**Crystals that contain yttrium and their calculated density, mean nearest-neighbour distance and formation energy**

Table 1 gives calculated values of density, mean nearest-neighbour distance and formation energy for 14 crystals that contain yttrium. The calculations used SevenNet-0 and were run in SevenNet.

```
crystal        structure  density (g/cm³)  mean nearest-neighbour distance (Å)  formation energy (eV/atom)
Y3GaN4              R-3m             6.02                                2.366                       -1.25
YZr3HfAlN2          P3m1             6.82                                2.464                       -1.03
YCu                 Pnma             5.86                                2.776                       -0.27
LuYAl2O6            Pmma             6.68                                1.968                       -3.33
YTiC4               Pmmm             5.44                                1.840                       -0.02
LuYSi2O7              C2             5.00                                1.751                       -3.29
YTaPb2O6          P4/mmm             8.56                                2.208                       -2.22
YBiO3               P3m1             7.73                                2.329                       -2.35
LaYSc2O6             R32             5.20                                2.139                       -3.51
YBO3                R-3c             5.67                                1.874                       -2.29
YNiBi       half-Heusler             8.63                                2.814                       -0.70
Y2Si3As4O3       P-42_1m             4.09                                2.070                       -1.34
Y2Si3N4O3        P-42_1m             4.19                                1.804                       -2.13
YScO3                R3c             4.55                                2.113                       -3.57
```

The data show a tendency for the density and the mean nearest-neighbour distance to move together. A crystal with a higher density mostly has a larger mean nearest-neighbour distance. YTaPb2O6 runs against this tendency when compared with YCu. Its density is higher, with 8.56 g/cm³ as opposed to 5.86 g/cm³. Its mean nearest-neighbour distance, however, is smaller, with 2.208 Å as opposed to 2.776 Å. Of the crystals listed, YNiBi has the largest mean nearest-neighbour distance, at 2.814 Å. The smallest mean nearest-neighbour distance belongs to LuYSi2O7, at 1.751 Å.